Calculated birefringence and refractive index for crystals of space group P4/mmm that contain chlorine

10 crystals of space group P4/mmm that contain chlorine were calculated with PBE in Quantum ESPRESSO. The table gives their birefringence and refractive index.

```
crystal,"birefringence, extraordinary less ordinary index",long-wavelength refractive index
Li2ICl,-0.040,1.87
BaSrCl4,0.006,1.70
Cs2BrCl,-0.003,1.69
Rb2BrCl,-0.006,1.64
NaLiCl2,0.000,1.63
Na2BrCl,-0.006,1.63
RbKCl2,0.000,1.61
Li2ClF,-0.035,1.59
K2BrCl,-0.003,1.55
CsKCl2,-0.003,1.53
```

Li2ICl has the highest refractive index in the table, 1.87, and CsKCl2 the lowest, 1.53. The birefringence and the refractive index do not follow each other in any clear way here. Replacing one element by its heavier group neighbours gives no steady trend in refractive index: Na2BrCl 1.63, K2BrCl 1.55, Rb2BrCl 1.64, Cs2BrCl 1.69.